## Computed density and mean nearest-neighbour distance for crystals that contain nitrogen

What we had here were 13 crystals that contain nitrogen, and for each of them we calculated the density and mean nearest-neighbour distance with SevenNet-0, using SevenNet.

```
crystal       structure  density (g/cm³)  mean nearest-neighbour distance (Å)
Sn2NO              R-3m              7.1                                 2.49
YGa2N3             Immm              6.5                                 2.14
GaIn7N8            Pmm2              6.6                                 2.13
ScGaInN3           I4mm              6.2                                 2.13
La3Si2N3O4        I-4m2              6.7                                 2.11
Al5InP3N3            Cm              3.4                                 2.08
Mg2GeSnN4            Pc              4.7                                 1.96
Sc3Al5N8             Pm              3.3                                 1.94
VN          zinc blende              4.9                                 1.92
Ga2InBN4             Cm              6.0                                 1.80
P3N5               Imm2              3.6                                 1.67
ScB2N3               Cm              3.5                                 1.58
Li2SeC2SN2           Pm              1.6                                 1.51
```

On the whole, density and mean nearest-neighbour distance moved together here. Where the density was higher, the mean nearest-neighbour distance was mostly larger. Take Ga2InBN4 and Al5InP3N3. Ga2InBN4 had a higher density (6.0 g/cm³ vs. 3.4 g/cm³) but a smaller mean nearest-neighbour distance (1.80 Å vs. 2.08 Å), which went against the trend. We saw the same thing again with P3N5 and Sc3Al5N8. Of the two, P3N5 had the higher density (3.6 g/cm³ versus 3.3 g/cm³), and still it had the smaller mean nearest-neighbour distance, 1.67 Å versus 1.94 Å. Looking down the density column, Sn2NO came out on top with 7.1 g/cm³, while Li2SeC2SN2 was at the other end with 1.6 g/cm³.